# Calculated band gap and mean nearest-neighbour distance of crystals that contain oxygen

The band gap and mean nearest-neighbour distance were calculated for 11 crystals that contain oxygen. The method is PBEsol. The program is SIESTA.

| crystal | structure | band gap (eV) | mean nearest-neighbour distance (Å) |
|---|---|---|---|
| TiNb2VO8 | Cm | 0.000 | 1.892 |
| NaInO2 | P4mm | 0.000 | 2.198 |
| PdO | rock salt | 0.000 | 2.229 |
| Ba2ScRuO6 | Fm-3m | 0.000 | 2.153 |
| CaCuSO | Pmmm | 0.000 | 2.236 |
| TaNb3N4O4 | Cm | 1.710 | 1.946 |
| Mg2GaIn3O8 | R-3m | 1.817 | 2.063 |
| AlTlO2 | Fd-3m | 2.168 | 2.136 |
| ZrHfO4 | I-4m2 | 3.940 | 2.060 |
| ZrSiO4 | I4_1/amd | 4.562 | 1.719 |
| HfSiO4 | P-6m2 | 5.298 | 1.704 |

- The mean nearest-neighbour distance and the band gap tend to move in opposite directions. A larger mean nearest-neighbour distance mostly goes with a smaller band gap.
- The tendency does not hold for AlTlO2 and TiNb2VO8. The mean nearest-neighbour distance of AlTlO2 is larger (2.136 Å, against 1.892 Å for TiNb2VO8). Its band gap is larger (2.168 eV, against 0.000 eV).
- Compare Mg2GaIn3O8 (mean nearest-neighbour distance 2.063 Å) with ZrHfO4 (mean nearest-neighbour distance 2.060 Å). The mean nearest-neighbour distance is nearly the same. The band gap is not: 1.817 eV against 3.940 eV.

PBEsol usually gives band gaps smaller than those measured. Whether all of these crystals can be made is not settled by these calculations. Some are only on paper.